The table below lists the ionisation energy, electron affinity, surface energy and minimum direct gap of 8 films that contain scandium, all calculated with PBEsol in VASP 6.6.1.

| crystal | crystal structure | film | ionisation energy (eV) | electron affinity (eV) | surface energy (J/m²) | minimum direct gap (eV) |
|---|---|---|---|---|---|---|
| ScAl2P3(11-20) | P-6m2 | 3.6 Å | 5.1 | 4.6 | 0.772 | 0.60 |
| ScZnInO4(11-20) | R3m | 3.4 Å | 6.0 | 3.7 | 0.918 | 2.36 |
| Sc2AlIn2N5(010) | Imm2 | 6.8 Å | 4.2 | 3.2 | 1.007 | 1.02 |
| Sc2Si2O7(110) | C2/m | 5.1 Å | 7.0 | 3.3 | 1.043 | 3.73 |
| Sc4AlN5(110) | I4/mmm | 6.6 Å | 3.6 | 3.2 | 1.239 | 0.41 |
| YScInN3(11-20) | P3m1 | 8.3 Å | 3.6 | 2.8 | 2.212 | 0.80 |
| Sc4InN5(110) | C2/m | 12.1 Å | 4.0 | 3.0 | 2.647 | 0.91 |
| Y2Sc3N5(100) | C2/m | 9.5 Å | 3.1 | 2.8 | 2.851 | 0.38 |

In most cases a larger minimum direct gap goes with a higher ionisation energy. Sc4InN5(110) goes against this. Its minimum direct gap is larger than that of ScAl2P3(11-20) (0.91 eV against 0.60 eV), yet its ionisation energy is lower (4.0 eV against 5.1 eV).

The minimum direct gap ranges from 0.38 eV for Y2Sc3N5(100) up to 3.73 eV for Sc2Si2O7(110). For the 5 crystals that contain nitrogen, the average minimum direct gap comes to 0.70 eV, against 2.23 eV for the remaining crystals.